### Computed values for crystals of four elements: refractive index at 193 nm, extinction coefficient at 193 nm and reflectance at 589 nm

The table summarizes LAK results from VASP for the refractive index at 193 nm, extinction coefficient at 193 nm and reflectance at 589 nm of 6 crystals of four elements.

| crystal | refractive index at 193 nm | extinction coefficient at 193 nm | reflectance at 589 nm (%) |
|---|---|---|---|
| CuSiAsS (R3m) | 2.1 | 2.0 | 29.1 |
| Ga2TeSeS (Cc) | 2.0 | 1.8 | 22.0 |
| CuTeCN (P6_3mc) | 1.8 | 1.2 | 18.2 |
| CuCSN (P6_3mc) | 1.7 | 0.6 | 16.2 |
| Li8AlGa3Rh4 (P-43m) | 1.2 | 1.1 | 67.1 |
| Li8Al3GaRh4 (P-43m) | 1.1 | 1.2 | 67.6 |

There is a general trend for the refractive index at 193 nm to be higher where the extinction coefficient at 193 nm is higher. Still, there are departures from the trend, such as Li8Al3GaRh4 and CuCSN. Here Li8Al3GaRh4 has the higher extinction coefficient at 193 nm, at 1.2 against 0.6, while its refractive index at 193 nm is lower, at 1.1 against 1.7. At one end of the range sits CuSiAsS, with a refractive index at 193 nm of 2.1. At the other end is Li8Al3GaRh4, with 1.1. Not all of these crystals need be possible to make, and calculations of this kind cannot settle the question. Some exist only on paper.